### Computed elastic constant C11, maximum zone-centre phonon frequency without LO shift and volume per atom of selected crystals of space group P-4m2

For 10 crystals of space group P-4m2, the elastic constant C11, maximum zone-centre phonon frequency without LO shift and volume per atom were calculated with PET-MAD-S 1.6+D3(BJ) using UPET, and the results are given below.

```
crystal,C11 (GPa),"max. phonon at Γ, no LO shift (cm⁻¹)",volume per atom (Å³)
Ba2Zr2N3F3,214,822.0,15.7
MgZnCl4,54,411.8,24.6
LiIn3P2Te2,83,363.0,28.4
ZnHgS2,101,305.9,22.3
Cd2SeS,82,255.7,26.6
GaBN2,554,961.4,8.3
GaIn5P6,120,355.8,24.4
Zn2SeS,121,290.3,20.8
Hg2SeS,75,224.0,27.5
GaIn2As2P,112,339.9,25.2
```

Crystals with a larger volume per atom mostly have a lower elastic constant C11. The tendency does not hold for LiIn3P2Te2 and MgZnCl4. Although the volume per atom of LiIn3P2Te2 is larger (28.4 Å³ against 24.6 Å³), its elastic constant C11 is higher (83 GPa against 54 GPa). Not all of these crystals are known to be makeable, since some exist only on paper, and calculations of this kind do not settle the question.